The table lists the maximum zone-centre phonon frequency without LO shift, formation energy and volume per atom of 13 crystals that contain silver, calculated with MACE-MPA-0 in MACE. The mean atomic mass given in the table is obtained from the formula, not from the calculations.

```
crystal         structure  mean atomic mass (u)  max. phonon at Γ, no LO shift (cm⁻¹)  formation energy (eV/atom)  volume per atom (Å³)
Tl2CuAgS4             I-4                 88.55                                263.96                      -0.188                24.563
La2AlAgAu4           R-3m                150.07                                227.19                      -0.637                22.874
ZrAg2WS6               R3                 68.32                                413.22                      -0.492                20.664
Cu2Ag2BrCl3          Pmm2                 66.14                                180.85                      -0.382                20.472
AlAgGe       half-Heusler                 69.16                                221.09                       0.090                19.841
Ag2AuSn              Pmm2                132.85                                129.02                      -0.056                19.516
SrAg4SnO4              C2                 70.18                                439.16                      -0.985                18.543
Ag2PdSn                Pm                110.22                                148.57                      -0.183                18.362
Ga2AgAu           Heusler                111.07                                112.59                      -0.037                18.169
InAgSO                R3m                 67.69                                308.47                      -0.608                16.890
CoAgAu2              Pmm2                140.19                                167.84                       0.247                16.538
AgIrW2               Pmm2                166.94                                180.56                       0.279                15.592
CuAgGeO3             Pmm2                 48.67                                703.39                      -0.953                13.405
```

Of all crystals in the table, CuAgGeO3 has the highest maximum zone-centre phonon frequency without LO shift, at 703.39 cm⁻¹. Ga2AgAu has the lowest, at 112.59 cm⁻¹. There is a tendency for the formation energy to be lower in crystals whose maximum zone-centre phonon frequency without LO shift is higher. The trend is broken by AlAgGe and Ag2PdSn. With 221.09 cm⁻¹, AlAgGe has a higher maximum zone-centre phonon frequency without LO shift than Ag2PdSn with 148.57 cm⁻¹, but the formation energy of AlAgGe (0.090 eV/atom) is higher than that of Ag2PdSn (-0.183 eV/atom). The maximum zone-centre phonon frequency without LO shift of Cu2Ag2BrCl3 is 180.85 cm⁻¹ and that of AgIrW2 is 180.56 cm⁻¹, almost equal. Their formation energies differ clearly, -0.382 eV/atom against 0.279 eV/atom. Of the crystals in the table, 3 contain oxygen. Their mean maximum zone-centre phonon frequency without LO shift is 483.67 cm⁻¹, while that of the others is 204.49 cm⁻¹.